We ran r2SCAN+D3(BJ) calculations in GPAW 26.7.0 for 10 crystals of space group P-6m2. The table gives the resulting formation energy and volume per atom for each of them.

```
crystal     formation energy (eV/atom)  volume per atom (Å³)
HfMoS4                         -1.2802                  19.9
In2TeSe                        -0.5414                  32.5
YTaP2Cl2                       -0.4306                  20.6
Al2TeSe                        -0.5905                  28.0
TaAsI                          -0.2203                  23.9
NbTlTe2Se2                     -0.1664                  25.6
ZrMoS4                         -1.2767                  20.0
YTaSe4                         -1.0314                  24.8
Ga2TeSe                        -0.5282                  27.5
ReTeS                          -0.0960                  21.0
```

We see no clear connection between the formation energy and the volume per atom across these crystals. The volume per atom spans from 19.9 Å³ for HfMoS4 up to 32.5 Å³ for In2TeSe. The 5 crystals that contain selenium have a mean volume per atom of 27.7 Å³, compared with 21.1 Å³ for the rest.